## Calculated density, volume per atom and band gap of crystals of space group Cm

Using VASP with r2SCAN, we computed the density, volume per atom and band gap for a set of 7 crystals of space group Cm, listed in the table that follows. Unlike the other columns, the mean atomic mass is taken straight from the formula.

| crystal | density (g/cm³) | volume per atom (Å³) | band gap (eV) | mean atomic mass (u) |
|---|---|---|---|---|
| Mg2SeS | 2.73 | 24.32 | 3.592 | 39.91 |
| Mg2Cd2Te3Se | 4.68 | 32.64 | 1.760 | 91.90 |
| Cs2RbKS6 | 3.03 | 31.92 | 1.735 | 58.27 |
| Sc3AlIn3N7 | 6.20 | 11.56 | 1.725 | 43.17 |
| B6AsP5 | 3.41 | 11.96 | 1.336 | 24.55 |
| Al2GaInSb2P2 | 4.37 | 25.82 | 0.343 | 68.00 |
| AlGa3InAs4N | 5.32 | 20.73 | 0.000 | 66.47 |

- The largest volume per atom belongs to Mg2Cd2Te3Se and the smallest volume per atom to Sc3AlIn3N7, with 32.64 Å³ and 11.56 Å³ respectively.
- Sorting the table by mean atomic mass shows that the volume per atom mostly increases along with it, in the sense that a higher mean atomic mass tends to go with a larger volume per atom.
- An exception to this trend shows up with Sc3AlIn3N7 and Mg2SeS. Although Sc3AlIn3N7 has the higher mean atomic mass of the two (43.17 u against 39.91 u), its volume per atom is smaller, at 11.56 Å³ against 24.32 Å³.